**Crystals that contain lead: calculated elastic constant C12, shear modulus, elastic constant C11 and formation energy**

The elastic constant C12, shear modulus, elastic constant C11 and formation energy of 7 crystals that contain lead have been calculated with WC, using SIESTA 5.4.2. The results are collected in the following table.

```
crystal    structure  C12 (GPa)  shear modulus (GPa)  C11 (GPa)  formation energy (eV/atom)
Cd2PbSe2S      P-3m1       48.4                 31.0     107.11                     −0.5703
Pb3Te2S        P-3m1       25.6                 28.5      87.51                     −0.4658
PbTe       rock salt        4.1                 26.7     131.84                     −0.4048
GePb2C           R3m       40.5                 20.0      79.72                      1.0448
BaCa2PbSe     P4/mmm       13.9                 18.4      81.19                     −0.9946
Cd3PbTe4       P-43m       37.7                  3.0      49.11                     −0.1826
Zn3PbTe4       P-43m       39.3                  2.4      56.79                     −0.1533
```

The shear modulus ranges from 2.4 GPa for Zn3PbTe4 to 31.0 GPa for Cd2PbSe2S. Crystals with a higher elastic constant C11 tend to have a higher shear modulus as well. This tendency is not followed by PbTe and Cd2PbSe2S. Although PbTe has the higher elastic constant C11 (131.84 GPa, compared with 107.11 GPa for Cd2PbSe2S), its shear modulus of 26.7 GPa is lower than the 31.0 GPa of Cd2PbSe2S.